**Density, formation energy and mean nearest-neighbour distance of crystals of space group P3m1**

Listed are 19 crystals of space group P3m1 with their density, formation energy and mean nearest-neighbour distance, as calculated with optB86b-vdW in VASP 6.6.1. The mean atomic mass column follows directly from each formula and was not calculated.

```
crystal      density (g/cm³)  mean atomic mass (u)  formation energy (eV/atom)  mean nearest-neighbour distance (Å)
TiSiC2                  3.53                 24.99                      −0.180                                 1.94
WSiC2                   8.45                 58.99                       0.166                                 1.94
NbSiC2                  4.92                 36.25                      −0.040                                 1.97
TiAlCN                  3.78                 25.22                      −0.896                                 2.00
Ti3Mo3C2N4              7.05                 42.63                      −0.934                                 2.15
AlBSbP                  4.03                 47.63                      −0.091                                 2.17
Hf3Al2W3C4             12.27                 99.08                      −0.517                                 2.28
Ga4TeSeS2               4.65                 68.70                      −0.550                                 2.45
Al4TeSeS2               3.17                 47.33                      −0.728                                 2.45
AlGaSbP                 4.20                 62.36                      −0.275                                 2.45
Ga4Te2SeS               5.01                 80.64                      −0.441                                 2.50
WMoTe2S2                7.72                 99.85                      −0.513                                 2.53
Ge2SnPb2C               7.53                115.06                       0.705                                 2.55
GaIn2Sb2P               5.26                 95.64                      −0.085                                 2.63
In4TeSeS2               5.14                 91.25                      −0.467                                 2.66
AlGa3Sb4                5.10                 90.40                      −0.115                                 2.67
Ta2Cu3Ag               12.12                110.07                       0.233                                 2.69
In4Te2SeS               5.39                103.19                      −0.384                                 2.73
MgPb5Te3Se3             6.01                140.00                      −0.371                                 2.90
```

In most cases, the mean nearest-neighbour distance increases as the mean atomic mass does. Against this tendency, Hf3Al2W3C4 has a higher mean atomic mass than Ga4Te2SeS (99.08 u against 80.64 u) and still a smaller mean nearest-neighbour distance (2.28 Å against 2.50 Å).

The calculations do not establish that these crystals can all be made. Some have never existed outside of paper.